Listed here are 17 point defects in crystals that contain germanium with their maximum gap near the Fermi level, change in volume per atom and distance to the site's neighbours, all calculated with r2SCAN using VASP 6.6.1.

```json
[
  {"crystal": "Si7Ge4Sn", "crystal structure": "Cm", "defect": "In-doped, cell of 36 atoms", "max. gap near the Fermi level (eV)": 0.221, "change in volume (%)": 1.3, "mean distance to neighbours (Å)": 2.534},
  {"crystal": "Si7Ge", "crystal structure": "P-42m", "defect": "P-doped, +2.4% biaxial strain in the (001) plane, cell of 32 atoms", "max. gap near the Fermi level (eV)": 0.239, "change in volume (%)": -1.3, "mean distance to neighbours (Å)": 2.377},
  {"crystal": "GeSn2Te2Se", "crystal structure": "P3m1", "defect": "As-doped, cell of 24 atoms", "max. gap near the Fermi level (eV)": 0.263, "change in volume (%)": -2.8, "mean distance to neighbours (Å)": 3.017},
  {"crystal": "SiGe", "crystal structure": "P6_3mc", "defect": "Sb-doped, cell of 32 atoms", "max. gap near the Fermi level (eV)": 0.271, "change in volume (%)": 2.0, "mean distance to neighbours (Å)": 2.601},
  {"crystal": "SiGe7", "crystal structure": "R3m", "defect": "Al-doped, cell of 32 atoms", "max. gap near the Fermi level (eV)": 0.359, "change in volume (%)": 0.3, "mean distance to neighbours (Å)": 2.444},
  {"crystal": "Si3Ge5", "crystal structure": "P3m1", "defect": "5% Al", "max. gap near the Fermi level (eV)": 0.367, "change in volume (%)": 0.3, "mean distance to neighbours (Å)": 2.434},
  {"crystal": "SiGe2Sn3N8", "crystal structure": "Pm", "defect": "12.5% C", "max. gap near the Fermi level (eV)": 0.625, "change in volume (%)": 1.8, "mean distance to neighbours (Å)": 1.930},
  {"crystal": "Si3Ge2", "crystal structure": "C2/m", "defect": "As-doped, cell of 30 atoms", "max. gap near the Fermi level (eV)": 0.681, "change in volume (%)": -0.2, "mean distance to neighbours (Å)": 2.455},
  {"crystal": "Si5Ge3", "crystal structure": "Pm", "defect": "As-doped, cell of 32 atoms", "max. gap near the Fermi level (eV)": 0.722, "change in volume (%)": 0.1, "mean distance to neighbours (Å)": 2.451},
  {"crystal": "CdGeO3", "crystal structure": "R-3", "defect": "12.5% Sb", "max. gap near the Fermi level (eV)": 1.789, "change in volume (%)": 3.1, "mean distance to neighbours (Å)": 2.400},
  {"crystal": "Zn2GeSnO6", "crystal structure": "R3", "defect": "Al-doped, cell of 40 atoms", "max. gap near the Fermi level (eV)": 1.925, "change in volume (%)": 0.7, "mean distance to neighbours (Å)": 1.879},
  {"crystal": "Ga4GeO8", "crystal structure": "C2/m", "defect": "25% Pb", "max. gap near the Fermi level (eV)": 1.999, "change in volume (%)": 11.8, "mean distance to neighbours (Å)": 2.306},
  {"crystal": "SiGe3O8", "crystal structure": "Cmmm", "defect": "Sb-doped, cell of 48 atoms", "max. gap near the Fermi level (eV)": 2.355, "change in volume (%)": 4.3, "mean distance to neighbours (Å)": 1.986},
  {"crystal": "SiGeO4", "crystal structure": "Cmmm", "defect": "Ti-doped, cell of 24 atoms", "max. gap near the Fermi level (eV)": 2.455, "change in volume (%)": 1.7, "mean distance to neighbours (Å)": 1.925},
  {"crystal": "SiGe5C6", "crystal structure": "P31m", "defect": "B-doped, cell of 36 atoms", "max. gap near the Fermi level (eV)": 2.480, "change in volume (%)": 1.0, "mean distance to neighbours (Å)": 1.997},
  {"crystal": "RbKAl2Ge2O8", "crystal structure": "P3", "defect": "4.17% H", "max. gap near the Fermi level (eV)": 3.003, "change in volume (%)": 1.4, "mean distance to neighbours (Å)": 1.857},
  {"crystal": "Al4GeO8", "crystal structure": "C2/m", "defect": "Sn-doped, cell of 26 atoms", "max. gap near the Fermi level (eV)": 3.500, "change in volume (%)": 6.7, "mean distance to neighbours (Å)": 2.163}
]
```

There is a general tendency for a larger maximum gap near the Fermi level to be accompanied by a smaller distance to the site's neighbours. One departure from the tendency involves As-doped Si3Ge2 and P-doped Si7Ge. Although As-doped Si3Ge2 has the larger maximum gap near the Fermi level of the two, at 0.681 eV against 0.239 eV, its distance to the site's neighbours of 2.455 Å is larger than the 2.377 Å of P-doped Si7Ge. The mean distance to the site's neighbours is 2.074 Å for the 7 crystals that contain oxygen and 2.424 Å for the remainder.